# The maximum gap near the Fermi level, distance to the site's neighbours and change in volume per atom of selenium-doped crystals that contain nitrogen

This table collects 6 selenium-doped crystals that contain nitrogen together with their maximum gap near the Fermi level, distance to the site's neighbours and change in volume per atom. The values come from calculations with r2SCAN+D3(BJ), run in the unnamed code.

| crystal | crystal structure | defect | max. gap near the Fermi level (eV) | mean distance to neighbours (Å) | change in volume (%) |
|---|---|---|---|---|---|
| Zn2PN3 | Cmc2_1 | Se-doped, cell of 36 atoms | 1.30 | 2.31 | 4.7 |
| AgBC4N4 | P-43m | Se-doped, cell of 40 atoms | 2.48 | 1.69 | -1.2 |
| CuCSN | R3m | Se-doped, cell of 32 atoms | 2.28 | 1.81 | 1.8 |
| YN | rock salt | Se-doped, cell of 54 atoms | 0.57 | 2.65 | 2.1 |
| GeN2 | Pa-3 | Se-doped, cell of 24 atoms | 1.68 | 1.77 | 10.7 |
| ScAlGa2In2N6 | Cm | Se-doped, cell of 36 atoms | 1.53 | 2.54 | 3.9 |

- Of all the crystals in the table, Se-doped YN has the largest distance to the site's neighbours, 2.65 Å, and Se-doped AgBC4N4 has the smallest, 1.69 Å.
- As a general tendency, the distance to the site's neighbours is smaller where the maximum gap near the Fermi level is larger.
- Here is one case that does not fit: the maximum gap near the Fermi level is 2.28 eV for Se-doped CuCSN and 1.68 eV for Se-doped GeN2, while the distance to the site's neighbours is 1.81 Å for Se-doped CuCSN and 1.77 Å for Se-doped GeN2, so Se-doped CuCSN has the larger distance to the site's neighbours of the two.